Crystals of the NiAs type and their calculated lattice parameter c, mean nearest-neighbour distance and elastic constant C33

For 8 crystals of the NiAs type, the lattice parameter c, mean nearest-neighbour distance and elastic constant C33 given here were obtained from PBEsol calculations carried out with VASP 6.6.1.

```
crystal  c (Å)  mean nearest-neighbour distance (Å)  C33 (GPa)
TiO       5.72                                2.136     618.52
VAs       6.54                                2.474     304.56
RhTe      5.59                                2.705     239.64
CdO       5.74                                2.369     288.47
NiS       5.07                                2.340     243.77
PdTe      5.62                                2.781     174.11
AuHg      5.42                                2.784     198.07
TiN       5.15                                2.131     653.75
```

The mean nearest-neighbour distance and the elastic constant C33 tend to move in opposite directions: where the mean nearest-neighbour distance is larger, the elastic constant C33 is mostly lower. This is not without exceptions. VAs, whose mean nearest-neighbour distance of 2.474 Å is larger than that of NiS (2.340 Å), has an elastic constant C33 of 304.56 GPa, which is higher than the 243.77 GPa of NiS. The mean nearest-neighbour distance ranges from 2.131 Å for TiN up to 2.784 Å for AuHg.